**Computed mean nearest-neighbour distance, effective electron mass, band gap and effective hole mass in crystals that contain magnesium**

The table lists 12 crystals that contain magnesium with their mean nearest-neighbour distance, effective electron mass, band gap and effective hole mass, all calculated with LDA in VASP.

| crystal | mean nearest-neighbour distance (Å) | electron mass (mₑ) | band gap (eV) | hole mass (mₑ) |
|---|---|---|---|---|
| MgS (P4_2/mnm) | 2.41 | 0.265 | 3.3 | 4.324 |
| MgZnGe2As4 (I-4) | 2.45 | 0.034 | 0.3 | 0.074 |
| Mg2Zn3Te4Se (Imm2) | 2.60 | 0.122 | 1.4 | 0.278 |
| MgZn4S5 (R3m) | 2.31 | 0.180 | 2.2 | 0.430 |
| Mg2SiO4 (P-3m1) | 1.76 | 0.418 | 4.9 | 3.261 |
| MgZn4SeS4 (R3m) | 2.32 | 0.166 | 1.6 | 0.392 |
| Mg2ZnO3 (P-3m1) | 2.08 | 0.328 | 3.3 | 1.068 |
| Mg2SiSnN4 (I-4) | 1.87 | 0.276 | 2.3 | 1.066 |
| Mg2Zn3CdSe6 (P31m) | 2.45 | 0.114 | 1.3 | 0.314 |
| MgZnCd4Se6 (Pm) | 2.53 | 0.077 | 0.8 | 0.206 |
| Mg2Hg2Te2SeS (Pmm2) | 2.59 | 0.067 | 0.4 | 0.158 |
| Mg2CdHg2Se5 (I-4m2) | 2.58 | 0.052 | 0.4 | 0.143 |

The largest mean nearest-neighbour distance in the set belongs to Mg2Zn3Te4Se at 2.60 Å, the smallest to Mg2SiO4 at 1.76 Å. The effective electron mass and the mean nearest-neighbour distance tend to run against each other. A larger effective electron mass usually comes with a smaller mean nearest-neighbour distance. Mg2Zn3Te4Se and MgZnGe2As4 go the other way. Although the effective electron mass of Mg2Zn3Te4Se is larger (0.122 mₑ versus 0.034 mₑ), its mean nearest-neighbour distance of 2.60 Å is larger than the 2.45 Å found for MgZnGe2As4.